## Calculated defect formation energy, density of states near the Fermi level, maximum shift of a host atom and outward shift of the neighbours of point defects in crystals that contain copper

The table that follows gathers 9 point defects in crystals that contain copper together with their defect formation energy, density of states near the Fermi level, maximum shift of a host atom and outward shift of the neighbours. The values are not measured but calculated, with PBEsol as implemented in VASP.

| crystal | crystal structure | defect | defect formation energy (eV) | DOS within 0.4 eV of the Fermi level (states/eV per atom) | max. shift of a host atom (Å) | mean outward shift of neighbours (Å) |
|---|---|---|---|---|---|---|
| MgCu | P4mm | Cu vacancy (14-fold site), cell of 23 atoms | 0.85 | 0.3 | 0.2 | -0.1 |
| NaCu4S4 | P-3m1 | S-on-Cu antisite (3-fold site), cell of 36 atoms | 1.93 | 0.2 | 0.2 | 0.2 |
| TaAl7CuMo2 | Cm | Al vacancy (next to 7 Al, 3 Mo and 2 Ta), cell of 32 atoms | 2.19 | 0.4 | 0.2 | 0.0 |
| Mn2Cu2SbAs | P4mm | As-on-Sb antisite, cell of 24 atoms | -0.66 | 0.4 | 0.1 | -0.1 |
| SrCaCu2O4 | P4/mmm | Ca vacancy, cell of 31 atoms | 7.63 | 0.4 | 0.1 | 0.1 |
| Ni4CuAuSn2 | R-3m | Cu-on-Au antisite, cell of 32 atoms | -0.01 | 0.5 | 0.1 | -0.1 |
| LiBeCuIr | F-43m | Be-on-Ir antisite, cell of 32 atoms | 1.04 | 0.3 | 0.1 | 0.0 |
| TiNbAl5Cu | P4/mmm | Cu vacancy, cell of 31 atoms | 1.30 | 0.7 | 0.1 | 0.0 |
| Cu | hcp | Cu vacancy, cell of 35 atoms | 1.12 | 0.3 | 0.0 | 0.0 |

The defect formation energy ranges from -0.66 eV for the As-on-Sb antisite in Mn2Cu2SbAs to 7.63 eV for the Ca vacancy in SrCaCu2O4. On the whole, crystals with a larger outward shift of the neighbours also have a higher defect formation energy, although the rule is not without exceptions. Consider the S-on-Cu antisite in NaCu4S4 and the Al vacancy in TaAl7CuMo2. The outward shift of the neighbours is 0.2 Å for the S-on-Cu antisite in NaCu4S4 and 0.0 Å for the Al vacancy in TaAl7CuMo2, so the S-on-Cu antisite in NaCu4S4 has the larger outward shift of the neighbours. Its defect formation energy, however, is lower: 1.93 eV, as against 2.19 eV.